Below are PET-MAD-S 1.6 values of Poisson's ratio, maximum zone-centre phonon frequency without LO shift, transverse speed of sound and longitudinal speed of sound for 7 crystals of four elements, all calculated with UPET 0.3.1.

| crystal | Poisson's ratio | max. phonon at Γ, no LO shift (cm⁻¹) | transverse speed of sound (km/s) | longitudinal speed of sound (km/s) |
|---|---|---|---|---|
| GeSnTeSe (R3m) | 0.2248 | 177 | 1.77 | 3.0 |
| Na2Ag2TeSe (P4mm) | 0.3155 | 167 | 1.64 | 3.2 |
| In6SbAs3P2 (P3m1) | 0.3019 | 315 | 2.19 | 4.1 |
| Hf2V2CN3 (C2/m) | 0.2836 | 713 | 3.65 | 6.6 |
| ZrTaNb2N4 (P-6m2) | 0.2037 | 682 | 4.28 | 7.0 |
| ZrWMo2N4 (P2/m) | 0.2491 | 570 | 4.12 | 7.1 |
| YSc3Al2N6 (Cm) | 0.2083 | 761 | 5.10 | 8.4 |

The maximum zone-centre phonon frequency without LO shift is highest for YSc3Al2N6, at 761 cm⁻¹, and lowest for Na2Ag2TeSe, at 167 cm⁻¹. In most cases, the higher the transverse speed of sound, the higher the maximum zone-centre phonon frequency without LO shift. Exceptions exist. One is ZrTaNb2N4, whose transverse speed of sound of 4.28 km/s is higher than the 3.65 km/s of Hf2V2CN3, while its maximum zone-centre phonon frequency without LO shift of 682 cm⁻¹ is lower than the 713 cm⁻¹ of Hf2V2CN3. Averaged over the 4 crystals that contain nitrogen, the maximum zone-centre phonon frequency without LO shift is 682 cm⁻¹, against 220 cm⁻¹ for the rest.

Such calculations leave open whether all of these crystals can be made. Several are so far only on paper.